**Exercise: mean nearest-neighbour distance, work function and density of states near the Fermi level for a set of films with (0001) faces that contain rhodium**

We begin with a table of 10 films with (0001) faces that contain rhodium, giving the mean nearest-neighbour distance, work function and density of states near the Fermi level of each as calculated with PBEsol in the program VASP.

```
crystal,crystal structure,film,mean nearest-neighbour distance (Å),work function (eV),DOS within 0.2 eV of the Fermi level (states/eV per atom)
Pd2Rh3(0001),–,"11 Å, Pd at the surface",2.664,5.240,1.9
NiPtRh(0001),–,"13 Å, Rh at the surface",2.536,5.244,1.4
PtRh2Si2(0001),–,"10 Å, Pt at the surface",2.380,4.894,0.3
NiRh2Si2(0001),–,"10 Å, Ni at the surface",2.347,4.611,0.3
Rh(0001),–,"11 Å, Rh at the surface",2.637,5.362,1.6
Rh3Ru2(0001),–,"11 Å, Ru at the surface",2.610,5.408,1.5
CuRh(0001),–,"8 Å, Rh at the surface",2.523,5.588,1.0
AlRh3(0001),P6_3/mmc,8.6 Å,2.605,4.871,1.2
CoRh2Si2(0001),–,"10 Å, Co at the surface",2.354,4.556,0.8
Rh3Si2(0001),P-3m1,10.1 Å,2.388,4.653,0.5
```

No crystal in the table exceeds the mean nearest-neighbour distance of Pd2Rh3(0001), which is 2.664 Å, and none falls below that of NiRh2Si2(0001), which is 2.347 Å. The density of states near the Fermi level and the mean nearest-neighbour distance broadly rise together: the crystals with a higher density of states near the Fermi level are, for the most part, those with a larger mean nearest-neighbour distance. Compare NiPtRh(0001) with AlRh3(0001). The density of states near the Fermi level of NiPtRh(0001) is higher (1.4 states/eV per atom against 1.2 states/eV per atom), while its mean nearest-neighbour distance is smaller (2.536 Å against 2.605 Å).